## Films that contain tungsten and their calculated work function and density of states near the Fermi level

We list below the work function and density of states near the Fermi level of 7 films that contain tungsten. None of these numbers is measured: all come from WC calculations run in GPAW. We did not relax the structures with the same method: that step had already been done with r2SCAN.

| crystal | crystal structure | film | work function (eV) | DOS within 0.2 eV of the Fermi level (states/eV per atom) |
|---|---|---|---|---|
| WB3(10-10) | R-3m | 7.5 Å | 5.5 | 0.31 |
| IrW(100) | Pmma | 8.9 Å | 5.1 | 0.80 |
| NbW3(010) | Cmmm | 9.0 Å | 4.8 | 0.76 |
| Ta2W2Mo(010) | Cm | 9.0 Å | 4.8 | 0.77 |
| WMoSi3Ge(010) | Amm2 | 4.6 Å | 4.5 | 0.65 |
| W2MoSi6(100) | C2/m | 15.6 Å | 4.5 | 0.31 |
| WMoSi4(100) | Cmmm | 9.0 Å | 4.4 | 0.47 |

Of all the crystals in the table, WB3(10-10) has the largest work function, 5.5 eV, and WMoSi4(100) the smallest, 4.4 eV. We find no clear connection between the density of states near the Fermi level and the work function of these crystals. The mean work function is 4.5 eV for the 4 crystals that contain molybdenum and 5.1 eV for all the others.